### Calculated volume per atom and formation energy of crystals of three elements

For 11 crystals of three elements, the table gives volume per atom and formation energy. The values come from PBEsol calculations run in Quantum ESPRESSO 7.5.

| crystal | volume per atom (Å³) | formation energy (eV/atom) |
|---|---|---|
| Tl5CuSe8 (P-42m) | 28.288 | −0.15 |
| Al3SbAs2 (Cmc2_1) | 24.793 | −0.32 |
| GaInP2 (Pmn2_1) | 22.564 | −0.27 |
| TlAuGe (P6_3mc) | 21.901 | 0.11 |
| AlB5Sb6 (P3m1) | 19.358 | 0.38 |
| SrGa2O4 (Cc) | 14.329 | −2.28 |
| TaWSi4 (Cmme) | 13.844 | −0.48 |
| ZrHfO4 (Cmmm) | 12.590 | −3.54 |
| Co3NiSi8 (Pm-3m) | 12.563 | −0.57 |
| ZrNb4N5 (R-3m) | 10.722 | −1.36 |
| HfMo2N3 (P6_3/mmc) | 10.340 | −0.91 |

The formation energy is highest for AlB5Sb6 and lowest for ZrHfO4, at 0.38 eV/atom and −3.54 eV/atom respectively. As a rule, the entries with a higher formation energy are also those with a larger volume per atom. Compare AlB5Sb6 with Al3SbAs2. AlB5Sb6 has the higher formation energy, 0.38 eV/atom against −0.32 eV/atom, and still its volume per atom of 19.358 Å³ is smaller than the 24.793 Å³ of Al3SbAs2. The tendency also fails for Co3NiSi8 and SrGa2O4. Although Co3NiSi8 has the higher formation energy of the two (−0.57 eV/atom versus −2.28 eV/atom), its volume per atom is smaller: 12.563 Å³ against 14.329 Å³.